### A table of crystals that contain cobalt with their density of states at the Fermi level and net spin moment per atom

The table below lists the density of states at the Fermi level and net spin moment per atom of 6 crystals that contain cobalt, as calculated with LDA in VASP. It should be mentioned that the crystal structures had been relaxed with PBE before these values were calculated. The mean atomic mass is given for reference. It is determined by the formula rather than by the calculations.

| crystal | DOS at the Fermi level (states/eV per atom) | mean atomic mass (u) | net moment per atom (μB) |
|---|---|---|---|
| FeCoPd2 (P4/mmm) | 1.0 | 82 | 1.4 |
| FeCoNi2 (P4/mmm) | 0.9 | 58 | 1.4 |
| Fe2Co2Ni (I4mm) | 0.9 | 58 | 1.7 |
| FeCoPt2 (P4/mmm) | 0.9 | 126 | 1.4 |
| BaCo2As2 (I4/mmm) | 0.8 | 81 | 0.2 |
| Al2CoIr (P2_1) | 0.5 | 76 | 0.0 |

Of the crystals in the table, Fe2Co2Ni has the largest net spin moment per atom, at 1.7 μB, and Al2CoIr the smallest, at 0.0 μB. A general tendency may be observed here: the larger the net spin moment per atom, the higher, as a rule, the density of states at the Fermi level. Consider, as a counterexample, Fe2Co2Ni and FeCoPd2. The net spin moment per atom is 1.7 μB for Fe2Co2Ni and 1.4 μB for FeCoPd2, whereas the density of states at the Fermi level is 0.9 states/eV per atom and 1.0 states/eV per atom, so the density of states at the Fermi level of Fe2Co2Ni is lower despite its larger net spin moment per atom.